Here we look at 17 crystals that contain titanium. For each one, the table gives the maximum zone-centre phonon frequency without LO shift, shear modulus and formation energy, calculated with PET-OMAD-S using UPET.

| crystal | max. phonon at Γ, no LO shift (cm⁻¹) | shear modulus (GPa) | formation energy (eV/atom) |
|---|---|---|---|
| TiMo5N6 (C2/m) | 630 | 203 | -0.81 |
| TiN (rock salt) | 533 | 166 | -1.97 |
| TiTa2VC4 (C2/m) | 710 | 166 | -0.73 |
| Ti2Ta2NbC5 (Imm2) | 658 | 159 | -0.82 |
| HfTi4N5 (R-3m) | 611 | 159 | -1.94 |
| TiNb7N8 (Pmmm) | 615 | 148 | -1.28 |
| ZrTi2N3 (P2/m) | 624 | 147 | -1.91 |
| TiAl2W5 (P-4m2) | 344 | 109 | -0.10 |
| Zr2TiNbSi8 (Amm2) | 450 | 93 | -0.68 |
| TiMo7 (P2/m) | 275 | 83 | -0.07 |
| LiTi2N3 (Cmcm) | 795 | 72 | -1.50 |
| TiCu6W (Pmm2) | 271 | 67 | 0.12 |
| Ti2NbAl10W3 (P4mm) | 360 | 56 | -0.21 |
| Ti3SiGe2 (P6_3/mmc) | 377 | 47 | -0.49 |
| TiInCu2 (Heusler) | 214 | 44 | -0.15 |
| TiAlCu2 (P4mm) | 300 | 36 | -0.21 |
| TiCdAs2 (R3m) | 303 | 12 | -0.15 |

Among these crystals, the shear modulus is highest for TiMo5N6, where it reaches 203 GPa. It is lowest for TiCdAs2, at 12 GPa. As a rule, crystals with a higher maximum zone-centre phonon frequency without LO shift also have a higher shear modulus, though the rule does not hold in every case. LiTi2N3 does not follow this pattern. Its maximum zone-centre phonon frequency without LO shift of 795 cm⁻¹ is higher than the 533 cm⁻¹ of TiN, yet its shear modulus, 72 GPa, is lower than that of TiN (166 GPa). We can split the table into two groups. The 6 crystals that contain nitrogen have an average shear modulus of 149 GPa, and the other crystals average 79 GPa.